Below are the work function and mean nearest-neighbour distance of 13 films with (111) faces, all calculated in VASP 6.6.1 at the PBE level.

\begin{tabular}{lrrrr}
\hline
crystal & crystal structure & film & work function (eV) & mean nearest-neighbour distance (Å) \\
\hline
Tl(111) & bcc & 16.1 Å & 3.56 & 3.343 \\
Au3Pd(111) & Cu3Au type & 7.1 Å & 5.24 & 2.874 \\
Au3Pt2(111) & – & 12 Å, Pt at the surface & 5.74 & 2.860 \\
NiAs2(111) & fluorite & 10.2 Å & 4.75 & 2.511 \\
Ni3Si(111) & Cu3Au type & 8.1 Å & 4.96 & 2.446 \\
Ru(111) & fcc & 13.2 Å & 4.97 & 2.639 \\
Ir(111) & fcc & 8.9 Å & 5.49 & 2.704 \\
FeNi3(111) & Cu3Au type & 6.1 Å & 5.00 & 2.471 \\
Ag2Sn(111) & – & 8 Å, Ag at the surface & 4.16 & 2.966 \\
Ni2Pd(111) & – & 12 Å, Pd at the surface & 5.19 & 2.477 \\
NbRu3(111) & Cu3Au type & 4.5 Å & 4.68 & 2.575 \\
Be2B(111) & antifluorite & 7.9 Å & 4.11 & 1.926 \\
Au(111) & – & 12 Å, Au at the surface & 5.18 & 2.940 \\
\hline
\end{tabular}

The mean nearest-neighbour distance ranges from 1.926 Å for Be2B(111) to 3.343 Å for Tl(111). Here work function and mean nearest-neighbour distance vary without a clear connection. The work function hardly separates Ag2Sn(111) (4.16 eV) from Be2B(111) (4.11 eV), but the mean nearest-neighbour distance does: 2.966 Å against 1.926 Å.